**Films that contain nitrogen with their computed electron affinity, band gap and surface energy**

Listed are 10 films that contain nitrogen together with their electron affinity, band gap and surface energy. The numbers come from calculations with PBEsol, run in the unnamed plane-wave code.

```
crystal        crystal structure    film  electron affinity (eV)  band gap (eV)  surface energy (J/m²)
MgCN2(11-20)            P6_3/mmc   8.1 Å                     2.1           3.11                  0.789
HfNF(110)           half-Heusler   5.4 Å                     2.3           2.75                  1.300
Ca2VN3(001)                 C2/c  17.2 Å                     3.0           1.57                  1.147
Y2ScInN4(010)               C2/m   8.4 Å                     3.1           0.45                  2.299
Si2N2O(110)               Cmc2_1   4.7 Å                     3.4           3.39                  1.882
GeN2(001)                   Pa-3   7.0 Å                     4.0           0.89                  1.841
Ga3AsN2(010)              Cmc2_1   8.9 Å                     4.1           1.23                  1.063
AlIn2BN4(100)                I-4  11.4 Å                     4.7           0.37                  2.400
Sn3N4(0001)               P6_3/m   3.4 Å                     4.9           1.24                  0.896
YAl4N5(100)                 C2/m  13.0 Å                     5.1           0.16                  2.642
```

Looking down the table, you will see that a smaller electron affinity mostly comes with a larger band gap, although not in every case. Sn3N4(0001) runs against this trend. Its band gap is larger than that of Y2ScInN4(010) (1.24 eV against 0.45 eV), yet its electron affinity is larger (4.9 eV against 3.1 eV). At 5.1 eV, YAl4N5(100) tops the table in electron affinity, while MgCN2(11-20) sits at the bottom with 2.1 eV.